We report calculated minimum optical phonon frequency and maximum zone-centre phonon frequency without LO shift for 9 crystals that contain zinc. Calculations used PET-OMAD-S in UPET.

```
crystal,min. optical phonon at Γ (cm⁻¹),"max. phonon at Γ, no LO shift (cm⁻¹)"
MgZnO2 (P-6m2),194,506
MgZnSi2O6 (R3),151,770
ZnGeN2 (P3m1),120,760
Zn3Be2TeS4 (R3m),47,612
ZnIn4P4S (R3m),38,352
Zn3Hg3TeSe2S3 (P31m),32,294
Zn2CdSn3Se3S3 (P31m),26,293
Zn3Cd2TeS4 (R3m),24,330
Zn3InAs2P (P-6m2),-59,360
```

The maximum zone-centre phonon frequency without LO shift of MgZnSi2O6, 770 cm⁻¹, is the maximum of the set. The minimum, 293 cm⁻¹, belongs to Zn2CdSn3Se3S3. A higher maximum zone-centre phonon frequency without LO shift is mostly accompanied by a higher minimum optical phonon frequency. Compared with Zn3Hg3TeSe2S3, Zn3InAs2P has a higher maximum zone-centre phonon frequency without LO shift (360 cm⁻¹ against 294 cm⁻¹), while its minimum optical phonon frequency is lower (-59 cm⁻¹ against 32 cm⁻¹). Another exception concerns ZnGeN2 and MgZnO2. Although ZnGeN2 has the higher maximum zone-centre phonon frequency without LO shift of the two (760 cm⁻¹ against 506 cm⁻¹), the minimum optical phonon frequency of ZnGeN2 is lower (120 cm⁻¹ against 194 cm⁻¹). Mean maximum zone-centre phonon frequency without LO shift: 376 cm⁻¹ for the 5 crystals that contain sulfur, 599 cm⁻¹ for the rest. The phonon frequencies are tabulated with imaginary values shown as negative. A negative frequency therefore indicates that the structure is unstable in this form.